Using VASP, the densities of states near the Fermi level of 15 crystals of three elements were calculated with AM05+SOC. The results are tabulated below. Before these calculations, the structures were relaxed with r2SCAN. Values of mean atomic mass are taken from the formula and were not calculated.

```
crystal    structure  mean atomic mass (u)  DOS within 0.2 eV of the Fermi level (states/eV per atom)
BaRh2As2      I4/mmm                    99                                                      0.702
TaNbC           P3m1                    95                                                      0.296
BaFe2As2      I4/mmm                    80                                                      0.660
TaVC            P3m1                    81                                                      0.404
NbCo2Ir      Heusler                   101                                                      2.045
Ti2AlN      P6_3/mmc                    34                                                      0.463
Cr2AlN      P6_3/mmc                    36                                                      1.140
MnCo2Ge      Heusler                    61                                                      0.323
TiCo2Ge      Heusler                    60                                                      0.561
CrCo2Ge      Heusler                    61                                                      0.677
Al3Cu3Ir2       P3m1                    82                                                      0.338
NbCo2Ag      Heusler                    80                                                      0.466
TiTaC           P3m1                    80                                                      0.955
BaRu2As2      I4/mmm                    98                                                      0.367
Ga4Sb3P        P-43m                    84                                                      0.029
```

No consistent tendency links the mean atomic mass to the density of states near the Fermi level among the listed crystals. At the top of the range in density of states near the Fermi level stands NbCo2Ir with 2.045 states/eV per atom. At the bottom stands Ga4Sb3P with 0.029 states/eV per atom. A similar density of states near the Fermi level, 0.463 states/eV per atom for Ti2AlN and 0.466 states/eV per atom for NbCo2Ag, is accompanied by a clearly different mean atomic mass: 34 u and 80 u respectively.